# Computed minimum direct gap, mean nearest-neighbour distance and density across crystals that contain lithium

The table lists the minimum direct gap, mean nearest-neighbour distance and density of 10 crystals that contain lithium, calculated with HSE06 in VASP 6.6.1. No calculation is involved in the mean atomic mass, which is determined by the formula.

| crystal | mean atomic mass (u) | minimum direct gap (eV) | mean nearest-neighbour distance (Å) | density (g/cm³) |
|---|---|---|---|---|
| LiAlCd2Te4 (I-42m) | 96.14 | 2.39 | 2.699 | 4.9 |
| Li2SnTe3 (Imm2) | 85.90 | 1.28 | 2.731 | 4.4 |
| LiYRhSb (F-43m) | 80.13 | 1.37 | 2.853 | 7.4 |
| LiInSe2 (R-3m) | 69.93 | 1.93 | 2.767 | 5.4 |
| KLiMgTe2 (I-4m2) | 65.11 | 3.19 | 3.011 | 3.5 |
| LiAsSe2 (R3m) | 59.95 | 1.72 | 2.704 | 4.8 |
| LiTaS3 (R3c) | 56.81 | 1.73 | 2.353 | 5.0 |
| Li2HfN2 (P-3m1) | 44.08 | 3.92 | 2.092 | 7.5 |
| Li8SnPbO8 (Amm2) | 28.30 | 3.58 | 1.950 | 4.4 |
| Li3VO4 (I-42m) | 16.97 | 5.90 | 1.806 | 2.7 |

As a rule, though with exceptions, the crystals with a higher mean atomic mass also have a larger mean nearest-neighbour distance. LiAlCd2Te4 and KLiMgTe2 run against this tendency: LiAlCd2Te4 has the higher mean atomic mass (96.14 u against 65.11 u), yet its mean nearest-neighbour distance is smaller (2.699 Å against 3.011 Å).

Whether every crystal listed here can be synthesized is not shown by calculations of this kind. Some are known only as hypothetical structures.